## Lattice parameter c, Young's modulus and electronic permittivity of crystals of space group Cm that contain sulfur: calculated values

The lattice parameter c, Young's modulus and electronic permittivity of 14 crystals of space group Cm that contain sulfur have been calculated with PBEsol, using VASP 6.6.1. The results are collected in the following table.

```
crystal         c (Å)  Young's modulus (GPa)  electronic relative permittivity
NaLi2TaSe3S    7.0014                     10                             3.029
Cs2RbKS6       7.7491                     22                             4.135
Rb2KNaS6       7.4220                     24                             4.432
CuAg2Se2C3SN3  6.1022                     25                             4.284
CuAg2SeC3S2N3  6.1382                     25                             4.194
CaMg2CdS4      7.1507                     32                             4.493
MgCdSeS        7.2185                     43                             5.500
Mg2BeCdS4      6.7772                     59                             4.981
Y2Tl2TeS3      7.0111                     63                             8.820
Na2In2SeS3     6.6571                     73                             6.397
Zn5SeS4        9.3772                     87                             6.328
Zn3Al3AsP2S3   6.6499                    101                             7.338
Be6Te5S        6.7103                    107                             7.346
Be6TeS5        6.0843                    147                             5.900
```

- For Y2Tl2TeS3 an electronic permittivity of 8.820 was obtained, the highest in the set, and for NaLi2TaSe3S one of 3.029, the lowest.
- Where the Young's modulus is higher, the electronic permittivity is mostly higher too.
- One exception is given by Be6TeS5, whose Young's modulus (147 GPa) is higher than that of Y2Tl2TeS3 (63 GPa) while its electronic permittivity (5.900) is lower than that of Y2Tl2TeS3 (8.820).